## Calculated longitudinal speed of sound and bulk modulus of crystals that contain oxygen

Values of longitudinal speed of sound and bulk modulus are given for 7 crystals that contain oxygen. They were obtained from PBEsol calculations run in VASP.

| crystal | structure | longitudinal speed of sound (km/s) | bulk modulus (GPa) |
|---|---|---|---|
| MgZnO2 | P4/mmm | 7.572 | 174.32 |
| ZnGeSn2O6 | R3 | 5.989 | 164.34 |
| CdFe2O4 | I4_1/amd | 5.841 | 152.74 |
| Y2SiGeO7 | Cm | 6.806 | 133.64 |
| Mg2ZnCdO4 | P3m1 | 5.965 | 119.57 |
| ZnCdO2 | P3m1 | 4.876 | 116.34 |
| Na2TiO3 | Immm | 7.726 | 112.88 |

Within this set, the longitudinal speed of sound gives no useful indication of the bulk modulus.